For 12 films with (100) faces, the electron affinity and minimum direct gap come from calculations with HSE06@PBE in GPAW. The table collects them. The structures used here were relaxed with PBE before these calculations were made.

| crystal | crystal structure | film | electron affinity (eV) | minimum direct gap (eV) |
|---|---|---|---|---|
| SiO2(100) | P4_32_12 | 10.2 Å | 4.39 | 4.094 |
| Pb2SeS(100) | Pmmn | 8.6 Å | 3.27 | 1.907 |
| Mg4ZnS5(100) | C2/m | 15.9 Å | 3.43 | 2.343 |
| Si3Sn(100) | Fmm2 | 8.1 Å, H-capped | 3.29 | 1.812 |
| KMgSb(100) | P4/nmm | 9.7 Å | 2.38 | 1.513 |
| Na4ZrCO6(100) | C2 | 14.0 Å | 1.32 | 4.596 |
| AlIn2N3(100) | – | 10 Å, In at the surface | 4.21 | 1.789 |
| LiBeP(100) | P4/nmm | 9.0 Å | 2.79 | 2.291 |
| AlGa2Sb3(100) | Imm2 | 4.4 Å | 3.57 | 1.919 |
| SnO2(100) | I4/m | 16.2 Å | 6.39 | 2.362 |
| GeO2(100) | rutile | 11.2 Å | 6.27 | 3.443 |
| Al2GaP2N(100) | I-4m2 | 7.3 Å | 3.84 | 1.658 |

The largest minimum direct gap belongs to Na4ZrCO6(100), at 4.596 eV. The smallest belongs to KMgSb(100), at 1.513 eV. The data give no clear trend between the electron affinity and the minimum direct gap.